I calculated the gap between filled and empty levels and maximum atomic spin moment for 6 germanium-doped crystals with PBEsol, using GPAW, and put the results in the table below.

| crystal | crystal structure | defect | gap between filled and empty levels (eV) | max. spin moment of an atom (μB) |
|---|---|---|---|---|
| AlBO3 | R-3c | Ge-doped, cell of 40 atoms | 0.49 | 0.262 |
| RbKAl2F8 | Cmmm | Ge-doped, cell of 24 atoms | 0.23 | 0.311 |
| Al2O3 | R-3c | Ge-doped, cell of 40 atoms | 0.15 | 0.275 |
| AlN | wurtzite | Ge-doped, −0.5% biaxial strain in the (0001) plane, cell of 36 atoms | 0.00 | 0.150 |
| SrAs2O6 | P-31m | Ge-doped, cell of 27 atoms | 0.00 | 0.053 |
| K3Ag3As2 | R-3m | Ge-doped, cell of 32 atoms | 0.00 | 0.098 |

There is a general tendency for the gap between filled and empty levels to be larger where the maximum atomic spin moment is larger, with some exceptions. A case that breaks the pattern is Ge-doped RbKAl2F8. Its maximum atomic spin moment is larger than that of Ge-doped AlBO3 (0.311 μB vs. 0.262 μB), and still its gap between filled and empty levels is smaller, 0.23 eV against 0.49 eV for Ge-doped AlBO3.